# Density and volume per atom across crystals that contain silicon

This table holds calculated values of the density and volume per atom for 13 crystals that contain silicon. The calculations were done in UPET at the PET-OMAD-S level. We should keep in mind that the mean atomic mass comes from the formula alone, not from the calculations.

| crystal | density (g/cm³) | mean atomic mass (u) | volume per atom (Å³) |
|---|---|---|---|
| SiPb2Se4 (P2_1/c) | 6.484 | 108.3 | 27.7 |
| Si7Ge5 (Pmm2) | 3.687 | 46.6 | 21.0 |
| Si3C (P3) | 2.745 | 24.1 | 14.6 |
| Si7Ge (P-4m2) | 2.750 | 33.7 | 20.3 |
| SiGe2PbN4 (I-4) | 6.793 | 54.6 | 13.3 |
| WSi3C4 (P3m1) | 6.006 | 39.5 | 10.9 |
| SiSn7 (P3m1) | 5.451 | 107.4 | 32.7 |
| BaLaAl2Si2 (P6mm) | 4.288 | 64.4 | 24.9 |
| Cd2SiGeAsP3 (P1) | 4.621 | 61.7 | 22.2 |
| Ba2SrSi6 (P-3m1) | 4.102 | 59.0 | 23.9 |
| TaSiGe (P3_212) | 10.355 | 93.9 | 15.1 |
| Cd2SiGeAs2P2 (C2) | 4.879 | 67.2 | 22.9 |
| SiGe2Sn4Pb (Pm) | 5.869 | 106.9 | 30.3 |

There is a general tendency for the mean atomic mass to be higher in crystals whose volume per atom is larger. Not every pair follows this. Although Ba2SrSi6 has a larger volume per atom than TaSiGe (23.9 Å³ against 15.1 Å³), its mean atomic mass is lower (59.0 u against 93.9 u). The largest volume per atom in the table belongs to SiSn7 (32.7 Å³). The smallest volume per atom belongs to WSi3C4 (10.9 Å³).